Results for crystals of space group P3m1 (volume per atom, net spin moment per atom and density)

What follows are calculated volume per atom, net spin moment per atom and density for 15 crystals of space group P3m1. I did the calculations in VASP 6.6.1 at the PBEsol level. The mean atomic mass I list is simply worked out from the formula of each crystal.

```
crystal      volume per atom (Å³)  mean atomic mass (u)  net moment per atom (μB)  density (g/cm³)
MnCdS2                      22.95                    58                     1.250              4.2
Mn2CdHgS4                   23.13                    69                     1.249              4.9
EuGeSb2                     32.38                   117                     1.919              6.0
MnHgSe2                     26.62                   103                     1.247              6.4
FeCoO2                       9.30                    37                     1.705              6.6
Cr5FeTe3Se3                 18.43                    78                     1.482              7.0
Al2Co5Cu                    11.30                    52                     0.807              7.6
MnPb2TeSe2                  26.56                   126                     0.834              7.9
Co5Ni4Ag                    11.08                    64                     1.091              9.6
Co2Ni2GeSn                  12.27                    71                     0.040              9.6
Mn2Co3Pd                    11.14                    66                     0.879              9.8
CoNi2Ru                     11.30                    69                     0.552             10.2
CoAg5Pd3Sn3                 16.76                   106                     0.152             10.5
CoNi3PtGe                   11.72                    84                     0.275             11.9
CoRh3Ru2                    13.00                    95                     0.249             12.1
```

- The spread in net spin moment per atom is set by EuGeSb2, at 1.919 μB, and Co2Ni2GeSn, at 0.040 μB.
- I see a general trend: a larger net spin moment per atom usually comes with a lower density.
- One case that goes against this is FeCoO2 and Mn2CdHgS4: FeCoO2 has the larger net spin moment per atom of the two (1.705 μB against 1.249 μB), yet its density of 6.6 g/cm³ is higher than the 4.9 g/cm³ of Mn2CdHgS4.
- The same happens with CoNi3PtGe and Co2Ni2GeSn. The net spin moment per atom is 0.275 μB for CoNi3PtGe and 0.040 μB for Co2Ni2GeSn, so the net spin moment per atom of CoNi3PtGe is larger, and still the density of CoNi3PtGe (11.9 g/cm³) is higher than that of Co2Ni2GeSn (9.6 g/cm³).